## Results for crystals of space group P3m1: density and volume per atom

Calculated values of density and volume per atom are reported here for 9 crystals of space group P3m1. All calculations used SevenNet-l3i5 as implemented in SevenNet 0.13.0.

| crystal | density (g/cm³) | volume per atom (Å³) |
|---|---|---|
| In2AsP | 4.97 | 28.05 |
| TiTaVC3 | 8.58 | 10.19 |
| Si3Ge3Sn2 | 4.46 | 25.09 |
| LaGd2YO6 | 7.12 | 14.88 |
| Zn3CdO4 | 5.74 | 13.47 |
| Ge2Sn | 5.37 | 27.21 |
| Ga3As2P | 4.76 | 22.66 |
| Ti2TaMoCN3 | 8.44 | 10.50 |
| HfSi2Ge2C | 6.35 | 17.07 |

The density ranges from 4.46 g/cm³ for Si3Ge3Sn2 to 8.58 g/cm³ for TiTaVC3. The data show a tendency for density to decrease as volume per atom increases: entries with a larger volume per atom mostly have a lower density. The tendency does not hold for In2AsP compared with Si3Ge3Sn2. With volume per atom values of 28.05 Å³ and 25.09 Å³, their densities are 4.97 g/cm³ and 4.46 g/cm³, so the density of In2AsP is higher. Comparing In2AsP and Si3Ge3Sn2: In2AsP has the larger volume per atom but also the heavier atoms on average (83.88 u against 67.45 u). Since density is mean atomic mass divided by volume per atom, the mass difference decides, and In2AsP is denser. Mean density: 7.79 g/cm³ for the 3 crystals that contain carbon, 5.40 g/cm³ for the remaining ones.